We calculated the maximum atomic spin moment and gap between filled and empty levels of 11 point defects in crystals that contain gallium with HSE06@PBE. The calculations used GPAW. The table gives the results. The structures come from an earlier relaxation with PBEsol.

```
crystal     crystal structure                                     defect  max. spin moment of an atom (μB)  gap between filled and empty levels (eV)
Ga2InN3                 I-4m2               Ga vacancy, cell of 29 atoms                              0.24                                     0.542
Na2AlGaO4                  Pc               Ga vacancy, cell of 31 atoms                              0.40                                     0.989
Ga3AlN4                 P-43m               Al vacancy, cell of 31 atoms                              0.23                                     1.021
GaInB2N4                  I-4  B vacancy (site 2 of 2), cell of 31 atoms                              0.23                                     1.254
AlGa3O6                    Cm                                    8.33% N                              0.23                                     1.401
AlGaO3                     Cm                                    8.33% P                              0.27                                     1.667
Al2GaInO6                  Cm                  N-doped, cell of 30 atoms                              0.23                                     1.948
GaAlN2                 Pmc2_1           H interstitial, cell of 33 atoms                              0.19                                     1.958
Ga4SiSnO10               Amm2                                       5% N                              0.27                                     2.202
GaF3                     R-3c                                    16.7% S                              0.49                                     2.208
Ga2O3                    C2/m                                    8.33% N                              0.30                                     2.909
```

GaF3 with 16.7% S has the largest maximum atomic spin moment, 0.49 μB. The H interstitial in GaAlN2 has the smallest maximum atomic spin moment, 0.19 μB. No clear trend connects the maximum atomic spin moment with the gap between filled and empty levels in this set. The mean maximum atomic spin moment is 0.22 μB among the 4 crystals that contain nitrogen and 0.31 μB among the remaining ones.